# Longitudinal speed of sound, Poisson's ratio and bulk modulus for crystals of space group Im-3m

The table holds calculated longitudinal speed of sound, Poisson's ratio and bulk modulus. It covers 12 crystals of space group Im-3m. The method is PBEsol, and the program is the unnamed code.

\begin{tabular}{lrrr}
\hline
crystal & longitudinal speed of sound (km/s) & Poisson's ratio & bulk modulus (GPa) \\
\hline
K4I3Cl & 2.793 & 0.28 & 16 \\
GaNi4Ge3 & 4.648 & 0.42 & 157 \\
Ta3W5 & 4.779 & 0.33 & 279 \\
AlNi4Ge3 & 4.971 & 0.41 & 159 \\
Nb3W5 & 5.233 & 0.32 & 268 \\
V3W5 & 5.269 & 0.33 & 279 \\
HfV3Co4 & 5.585 & 0.36 & 205 \\
V7Rh & 6.152 & 0.40 & 218 \\
V3Mo5 & 6.462 & 0.33 & 255 \\
Al4CoNi3 & 6.690 & 0.31 & 175 \\
Al4Rh3Ru & 6.801 & 0.26 & 216 \\
Al4NiRu3 & 6.871 & 0.27 & 208 \\
\hline
\end{tabular}

In V3W5 279 GPa, Nb3W5 268 GPa, Ta3W5 279 GPa, one element goes down its group of the periodic table. The bulk modulus rises and falls along the series. The bulk moduli and the longitudinal speeds of sound in this table are not clearly related. The 3 crystals that contain tungsten have a mean bulk modulus of 275 GPa. The others have a mean of 179 GPa.